**Point defects in crystals that contain hydrogen: change in volume per atom and density of states near the Fermi level**

The table lists the change in volume per atom and density of states near the Fermi level of 7 point defects in crystals that contain hydrogen. All values were calculated with PBEsol in Quantum ESPRESSO 7.5.

<table>
<tr><th>crystal</th><th>crystal structure</th><th>defect</th><th>change in volume (%)</th><th>DOS within 0.4 eV of the Fermi level (states/eV per atom)</th></tr>
<tr><td>TiH2</td><td>I4/mmm</td><td>6.25% O</td><td>3.59</td><td>0.428</td></tr>
<tr><td>Hf2HC</td><td>R-3m</td><td>P-doped, cell of 28 atoms</td><td>3.43</td><td>0.437</td></tr>
<tr><td>La2H5</td><td>I4_1/amd</td><td>10% F</td><td>0.37</td><td>0.174</td></tr>
<tr><td>ZrCoH3</td><td>Cmcm</td><td>25% Ni</td><td>0.33</td><td>0.417</td></tr>
<tr><td>Li4RhH4</td><td>I4/m</td><td>O-doped, cell of 36 atoms</td><td>0.27</td><td>0.135</td></tr>
<tr><td>CaNiGeH</td><td>P4/nmm</td><td>25% Ga</td><td>-0.11</td><td>0.378</td></tr>
<tr><td>ZnGeH6</td><td>R-3</td><td>Li-doped, cell of 32 atoms</td><td>-16.61</td><td>0.115</td></tr>
</table>

A higher density of states near the Fermi level usually goes with a larger change in volume per atom here. This is a tendency, not a strict rule. P-doped Hf2HC and TiH2 with 6.25% O do not fit the tendency. The density of states near the Fermi level is 0.437 states/eV per atom for P-doped Hf2HC and 0.428 states/eV per atom for TiH2 with 6.25% O. The change in volume per atom is 3.43 % for P-doped Hf2HC and 3.59 % for TiH2 with 6.25% O, so the change in volume per atom of P-doped Hf2HC is smaller. The density of states near the Fermi level is highest for P-doped Hf2HC, with 0.437 states/eV per atom. It is lowest for Li-doped ZnGeH6, with 0.115 states/eV per atom.